The rows hold 13 crystals of three elements. Their density of states near the Fermi level and Fermi velocity are calculated values, obtained with PBEsol in GPAW. All crystal structures had been relaxed with r2SCAN before these calculations. Mean atomic mass comes from the formula alone, not from the calculations.

```
crystal     structure  DOS within 0.2 eV of the Fermi level (states/eV per atom)  mean atomic mass (u)  mean Fermi velocity (×10⁵ m/s)
In2PTe           R-3m                                                       0.22                  97.1                           11.25
CuAu2Sn       Heusler                                                       0.26                 144.0                            9.40
MoSiC2           P3m1                                                       0.33                  37.0                            3.35
MnCo2Ge       Heusler                                                       0.33                  61.4                            4.89
Cu2SbBr          R-3m                                                       0.34                  82.2                            6.91
CuPd2Sn       Heusler                                                       0.38                  98.8                            9.16
LiPd2Sn       Heusler                                                       0.40                  84.6                            8.71
TaWMo2           P2/m                                                       0.41                 139.2                            7.37
GaInAs2          R-3m                                                       0.55                  83.6                            7.96
TaVC2           P-6m2                                                       0.58                  64.0                            4.40
TiVGe2           Pmm2                                                       0.66                  61.0                            3.88
TiCuMo   half-Heusler                                                       1.41                  69.1                            1.78
Co2ReGe       Heusler                                                       1.76                  94.2                            1.49
```

The density of states near the Fermi level ranges from 0.22 states/eV per atom for In2PTe to 1.76 states/eV per atom for Co2ReGe. Fermi velocity and density of states near the Fermi level run in opposite directions, as a rule. A higher Fermi velocity mostly comes with a lower density of states near the Fermi level. GaInAs2 breaks the tendency. With 7.96 ×10⁵ m/s, its Fermi velocity is higher than the 3.35 ×10⁵ m/s of MoSiC2. Its density of states near the Fermi level of 0.55 states/eV per atom is higher than the 0.33 states/eV per atom of MoSiC2. Averaged over the 3 crystals that contain germanium, the density of states near the Fermi level is 0.92 states/eV per atom. Over all other crystals it is 0.49 states/eV per atom.